Values for Fermi velocity and degree of spin polarisation near the Fermi level of 11 crystals with the Heusler structure come from PBE calculations run in GPAW.

```
crystal,mean Fermi velocity (×10⁵ m/s),degree of spin polarisation (%)
Li2MnSn,5.114,43.38
MnRh2Si,3.839,11.41
VCo2Ge,1.855,73.35
Co2MoGe,1.515,19.69
MnPd2Sb,5.598,16.13
MnNi2Sb,4.386,9.78
VCo2Si,2.009,65.78
FeCoPt2,2.614,82.80
AlCo2Ag,2.356,60.42
VCo2Sn,1.668,89.56
VCo2Pb,1.470,90.35
```

VCo2Pb tops the table in degree of spin polarisation near the Fermi level with 90.35 %, while MnNi2Sb sits at the bottom with 9.78 %. A higher Fermi velocity usually goes with a lower degree of spin polarisation near the Fermi level. FeCoPt2 and Co2MoGe go against this: FeCoPt2 has the higher Fermi velocity (2.614 ×10⁵ m/s vs 1.515 ×10⁵ m/s), yet its degree of spin polarisation near the Fermi level is higher (82.80 % vs 19.69 %).